PBE calculations in VASP give the formation energy, volume per atom and density of the 9 crystals that contain arsenic listed here.

| crystal | structure | formation energy (eV/atom) | volume per atom (Å³) | density (g/cm³) |
|---|---|---|---|---|
| K2LiAs | Cmcm | -0.46 | 31.180 | 2.131 |
| Sr2Ge2As3Cl3 | Cm | -0.96 | 28.057 | 3.857 |
| YGaAs2 | P3m1 | -0.55 | 29.129 | 4.396 |
| Al2Ga3In5As10 | Pm | -0.30 | 26.590 | 4.954 |
| AlGa5In2As8 | Cm | -0.32 | 25.118 | 4.977 |
| GaInSbAs3 | P3m1 | -0.02 | 28.713 | 5.119 |
| B3SbAs2 | Cm | 0.16 | 15.416 | 5.458 |
| Ge5As3 | Pm-3m | 0.15 | 20.099 | 6.072 |
| YCd4AsO4 | P4/mmm | -1.25 | 17.500 | 6.429 |

Of all entries, K2LiAs has the largest volume per atom (31.180 Å³) and B3SbAs2 the smallest (15.416 Å³). A higher density tends to go with a smaller volume per atom. Exceptions exist. For GaInSbAs3, the density is 5.119 g/cm³ and the volume per atom 28.713 Å³, for Al2Ga3In5As10 they are 4.954 g/cm³ and 26.590 Å³, so the density of GaInSbAs3 is higher while its volume per atom is larger. GaInSbAs3 takes up more room per atom than Al2Ga3In5As10 and is still denser. Its atoms weigh 88.51 u on average, those of Al2Ga3In5As10 only 79.32 u, and this difference in mass decides the density. Averaged over the 4 crystals that contain gallium, the volume per atom is 27.387 Å³, against 22.450 Å³ for the others.